Below are 8 crystals of space group P-62m with their density of states near the Fermi level and lattice parameter a. I computed every value in VASP at the rSCAN level.

| crystal | DOS within 0.2 eV of the Fermi level (states/eV per atom) | a (Å) |
|---|---|---|
| GaAg2 | 0.274 | 7.78 |
| LuPtSn | 0.297 | 7.40 |
| GaPd2 | 0.438 | 7.08 |
| GaPt2 | 0.448 | 7.33 |
| CaAgGe | 0.482 | 7.08 |
| Zr6NiTe2 | 0.539 | 7.70 |
| PtWGe | 0.582 | 6.30 |
| PdWGe | 0.622 | 6.27 |

Most crystals with a higher density of states near the Fermi level come out with a smaller lattice parameter a. Compare Zr6NiTe2 with GaPd2. With 0.539 states/eV per atom against 0.438 states/eV per atom, Zr6NiTe2 has a higher density of states near the Fermi level, yet its lattice parameter a of 7.70 Å is larger than the 7.08 Å of GaPd2.